Table of change in volume per atom, substitution energy, density of states near the Fermi level and distance to the site's neighbours for point defects in crystals that contain tantalum

I calculated the change in volume per atom, substitution energy, density of states near the Fermi level and distance to the site's neighbours for 18 point defects in crystals that contain tantalum with PBE, using VASP 6.6.1, and list the results below.

```
crystal,crystal structure,defect,change in volume (%),substitution energy (eV),DOS within 0.4 eV of the Fermi level (states/eV per atom),mean distance to neighbours (Å)
TaNbRu2,P4/mmm,"W-doped, cell of 32 atoms",-0.287,1.21,0.87,2.667
TiTaC2,R-3m,"P-doped, cell of 28 atoms",3.342,1.45,0.32,2.383
Hf2TaWC3,R3m,"Zr-doped, cell of 28 atoms",1.147,-0.29,0.44,2.294
TaNbAl6,P4/mmm,"Fe-doped, cell of 32 atoms",-0.279,0.96,0.29,2.803
Ta2Si,antifluorite,"B-doped, cell of 24 atoms",-2.310,-0.02,0.62,2.480
ScTaC2,R-3m,"Si-doped, cell of 28 atoms",3.638,2.72,0.19,2.460
HfTaAlC,P-3m1,"Zn-doped, cell of 32 atoms",0.141,0.59,0.34,3.063
TaAlSiC,R3m,"Ge-doped, cell of 28 atoms",0.556,0.03,0.28,2.931
TaCo2,cubic Laves,"Zn-doped, cell of 24 atoms",0.936,0.38,1.39,2.408
HfTa2AlC2,P-6m2,"Sn-doped, cell of 36 atoms",0.975,0.62,0.37,3.066
Ba2TaSnO6,P4/mmm,"Bi-doped, cell of 40 atoms",3.358,3.67,0.06,2.312
Ta5NbN3,Cm,"S-doped, cell of 27 atoms",3.488,3.44,0.46,2.323
TaNbCo4,F-43m,"Zn-doped, cell of 24 atoms",0.984,0.29,1.47,2.410
TaNbC2,P-3m1,"Mo-doped, cell of 32 atoms",-0.519,1.09,0.42,2.147
TaPt4MoSi6,Pm,"As-doped, cell of 24 atoms",1.017,0.90,0.24,2.676
TaAl3,Cu3Au type,"Cu-doped, cell of 32 atoms",-0.800,-0.45,0.54,2.801
ScTaB4,Pmmm,"Ti-doped, cell of 24 atoms",-1.502,-0.03,0.15,2.441
ZrTa2WC4,Cmmm,"Nb-doped, cell of 32 atoms",0.484,-1.35,0.32,2.228
```

- In this set, knowing the change in volume per atom of a crystal tells little about its density of states near the Fermi level.
- Zn-doped TaNbCo4 has the highest density of states near the Fermi level in the table, at 1.47 states/eV per atom, and Bi-doped Ba2TaSnO6 the lowest, at 0.06 states/eV per atom.
- With change in volume per atom values of 0.975 % and 0.984 %, Sn-doped HfTa2AlC2 and Zn-doped TaNbCo4 are almost equal in this respect, yet their density of states near the Fermi level differs clearly: 0.37 states/eV per atom against 1.47 states/eV per atom.

The energies below are for neutral defects, taking the pure elements as the source and sink of the exchanged atoms.